Volume per atom, density and bulk modulus in a set of crystals that contain cobalt

All of the numbers in the following table come from calculations with PBEsol, run in VASP. They give the volume per atom, density and bulk modulus of 8 crystals that contain cobalt.

```
crystal,structure,volume per atom (Å³),density (g/cm³),bulk modulus (GPa)
Zr4CoIr3Sb4,P-43m,20.2,10.21,160
FeCo2Si6,P-3m1,12.6,5.02,193
CoRh2,fluorite,14.5,10.14,183
Co2IrSi3,P4/mmm,11.3,9.65,252
In8CoCuPd2,I4/mmm,20.6,8.44,89
Co4N,Pm-3m,9.9,8.39,252
AlCo,CsCl type,11.2,6.34,194
MgCo3C,Pm-3m,10.4,6.83,219
```

Of all the crystals listed, In8CoCuPd2 has the largest volume per atom (20.6 Å³) and Co4N the smallest (9.9 Å³). There is a clear inverse trend between the volume per atom and the bulk modulus. On the whole, the crystals with a larger volume per atom show a lower bulk modulus. Not every pair follows the trend, however. Co2IrSi3 has a larger volume per atom than MgCo3C, with 11.3 Å³ compared with 10.4 Å³, but its bulk modulus of 252 GPa is higher than the 219 GPa of MgCo3C. Zr4CoIr3Sb4 and In8CoCuPd2 are close in volume per atom, at 20.2 Å³ and 20.6 Å³, but they differ clearly in bulk modulus, which is 160 GPa for Zr4CoIr3Sb4 and 89 GPa for In8CoCuPd2.